Here 8 crystals of the WC type are compared by their elastic constant C13, elastic constant C11, minimum optical phonon frequency and lattice parameter a, each value calculated with PET-OMat-S as implemented in UPET.

| crystal | C13 (GPa) | C11 (GPa) | min. optical phonon at Γ (cm⁻¹) | a (Å) |
|---|---|---|---|---|
| ZrHf | 60.2 | 161.94 | 75.08 | 3.22 |
| NbN | 149.1 | 573.21 | 520.39 | 2.98 |
| TaN | 154.1 | 644.07 | 501.37 | 2.96 |
| WN | 266.6 | 635.02 | 324.64 | 2.85 |
| TaCu | 91.7 | 206.52 | 111.03 | 2.80 |
| VN | 147.8 | 680.90 | 569.39 | 2.74 |
| CoPt | 137.3 | 351.92 | 140.39 | 2.71 |
| CoAg | 69.2 | 205.72 | 84.42 | 2.71 |

Reading down the column, VN has the highest minimum optical phonon frequency, 569.39 cm⁻¹, and ZrHf the lowest, 75.08 cm⁻¹. Next, set minimum optical phonon frequency against elastic constant C11. On the whole, the crystals with a higher minimum optical phonon frequency are those with a higher elastic constant C11. Against the tendency, NbN combines a higher minimum optical phonon frequency than TaN (520.39 cm⁻¹ against 501.37 cm⁻¹) with an elastic constant C11 that is lower (573.21 GPa against 644.07 GPa). The 4 crystals that contain nitrogen have a mean minimum optical phonon frequency of 478.95 cm⁻¹. The others average 102.73 cm⁻¹. Going down a group for a single element gives the series VN 569.39 cm⁻¹, NbN 520.39 cm⁻¹, TaN 501.37 cm⁻¹, along which the minimum optical phonon frequency decreases at every step.